## Calculated lattice parameter a and elastic constant C44 of crystals with the Heusler structure

Below are 8 crystals with the Heusler structure with their lattice parameter a and elastic constant C44. We computed them with PBE, using GPAW 26.7.0.

| crystal | a (Å) | C44 (GPa) |
|---|---|---|
| AlNi2W | 5.913 | 108 |
| Ru2SiGe | 5.978 | 58 |
| Al2CoPt | 5.983 | 104 |
| LiTaRu2 | 6.116 | 66 |
| Ta2CoMo | 6.313 | 92 |
| LiMg2Hg | 6.794 | 47 |
| ZnIn2Ag | 7.038 | 4 |
| Li2LaPb | 7.131 | 23 |

The elastic constant C44 and the lattice parameter a mostly run against each other: a higher elastic constant C44 usually means a smaller lattice parameter a. The trend fails for Ta2CoMo and Ru2SiGe. Ta2CoMo has the higher elastic constant C44 of the two, 92 GPa against 58 GPa. Still, its lattice parameter a is larger, at 6.313 Å against 5.978 Å.